A look at crystals of space group P-4m2 through their elastic constant C33, Debye temperature and elastic constant C44

None of the numbers in this table were measured. They are the elastic constant C33, Debye temperature and elastic constant C44 of 16 crystals of space group P-4m2, computed with SevenNet-0 in SevenNet 0.13.0.

| crystal | C33 (GPa) | elastic Debye temperature (K) | C44 (GPa) |
|---|---|---|---|
| Hg2SeS | 53.15 | 125.1 | 10.77 |
| In2SbP | 58.92 | 168.6 | 13.98 |
| MgCdS2 | 67.39 | 268.0 | 27.04 |
| In2AsP | 68.30 | 230.7 | 24.59 |
| GaInAs2 | 73.73 | 223.4 | 23.71 |
| La2FeMoSi2 | 75.10 | 237.5 | 22.60 |
| Ga2SbP | 82.43 | 229.1 | 21.47 |
| Al2SbP | 101.90 | 305.2 | 29.67 |
| Ga2AsP | 106.49 | 301.4 | 35.02 |
| Si7Sn | 113.41 | 423.3 | 43.04 |
| Al2AsP | 124.09 | 410.6 | 44.62 |
| MgCdO2 | 125.54 | 343.2 | 45.16 |
| MnFeCo3Ni3 | 139.17 | 350.9 | 69.58 |
| ZrNbO4 | 182.47 | 409.9 | 21.46 |
| B2AsP | 191.84 | 541.0 | 81.82 |
| HfTaO4 | 253.40 | 339.8 | 28.36 |

Crystals with a higher elastic constant C33 tend to have a higher Debye temperature as well. The tendency does not hold everywhere. Compared with Si7Sn, HfTaO4 has a higher elastic constant C33 (253.40 GPa against 113.41 GPa) but a lower Debye temperature (339.8 K against 423.3 K). Likewise, when Ga2SbP is compared with MgCdS2, the elastic constant C33 is higher for Ga2SbP (82.43 GPa, against 67.39 GPa for MgCdS2), but the Debye temperature of Ga2SbP is lower than that of MgCdS2, with 229.1 K against 268.0 K. No crystal here exceeds B2AsP in Debye temperature, which reaches 541.0 K, and none falls below Hg2SeS, at 125.1 K. If we separate the 3 crystals that contain indium from the rest, the mean Debye temperature comes to 207.6 K for that group and 329.6 K for the others.